**Calculated effective electron mass and mean nearest-neighbour distance of crystals that contain oxygen**

For 11 crystals that contain oxygen, the effective electron mass and mean nearest-neighbour distance were computed with PBE+D3(BJ), using the unnamed plane-wave code. The results are given in the table.

| crystal | structure | electron mass (mₑ) | mean nearest-neighbour distance (Å) |
|---|---|---|---|
| MgSnO3 | P4mm | 0.2 | 2.013 |
| MgSnO2 | P4mm | 0.5 | 2.056 |
| W3MoS2O6 | Cm | 0.7 | 2.096 |
| AgBiO2 | R-3m | 0.4 | 2.144 |
| SnO | Pmn2_1 | 0.3 | 2.149 |
| RbO | Immm | 0.7 | 2.169 |
| CsRbO2 | Imm2 | 0.6 | 2.198 |
| CdSnO2 | Imma | 0.8 | 2.213 |
| CsO | Immm | 0.6 | 2.227 |
| CaMg2HgO4 | R3m | 0.4 | 2.228 |
| PbO | Pbcm | 0.3 | 2.259 |

The effective electron mass is largest for CdSnO2 (0.8 mₑ) and smallest for MgSnO3 (0.2 mₑ). In this table there is no clear relation between the effective electron mass and the mean nearest-neighbour distance. The mean effective electron mass is 0.4 mₑ for the 3 crystals that contain magnesium and 0.6 mₑ for all others.